Calculated density, minimum direct gap and lattice parameter a for crystals of space group Cmcm that contain iodine

We calculate the density, minimum direct gap and lattice parameter a of 6 crystals of space group Cmcm that contain iodine with r2SCAN in GPAW 26.7.0 and collect the values in the table below.

| crystal | density (g/cm³) | minimum direct gap (eV) | a (Å) |
|---|---|---|---|
| TlI | 6.9 | 2.485 | 4.678 |
| TlPbI3 | 6.2 | 2.501 | 4.658 |
| CuI | 6.2 | 0.844 | 3.822 |
| CsPbI3 | 5.1 | 2.778 | 4.783 |
| LiI | 3.5 | 4.845 | 4.131 |
| KI | 3.3 | 4.373 | 4.519 |

The table shows a tendency for the density to decrease as the minimum direct gap increases. TlI breaks the pattern relative to CuI. Its minimum direct gap is larger (2.485 eV against 0.844 eV), and still its density is higher (6.9 g/cm³ against 6.2 g/cm³).